Table of cohesive energies for crystals that contain selenium

This table gives the cohesive energies of 8 crystals that contain selenium, as obtained from AFQMC calculations carried out in the unnamed code with VASP 6.6.1. Before these calculations, the structures were relaxed with a different method, HSE06. Unlike the other columns, the mean atomic mass does not come from the calculations but simply from the formula.

```
crystal             cohesive energy (eV/atom)  mean atomic mass (u)
CaCu2Se2 (P-3m1)                         3.80                  65.0
ZnAlAsSe (R3m)                           3.38                  61.6
LiAgB2Se4 (I-4)                          3.80                  56.5
ZnAlSbSe (R3m)                           3.15                  73.3
CdSe (zinc blende)                       2.59                  95.7
MgSe (rock salt)                         3.59                  51.6
MgCdSe2 (P-4m2)                          3.08                  73.7
MgSe (zinc blende)                       3.59                  51.6
```

Looking down the table, one sees that the mean atomic mass mostly runs opposite to the cohesive energy: crystals with a higher cohesive energy usually have a lower mean atomic mass. A comparison of CaCu2Se2 with MgSe (rock salt) runs against this tendency: CaCu2Se2 has a higher cohesive energy (3.80 eV/atom against 3.59 eV/atom), and yet its mean atomic mass, 65.0 u, is higher than the 51.6 u of MgSe (rock salt). These calculations say nothing about whether each crystal can be made. Some of them exist only on paper so far.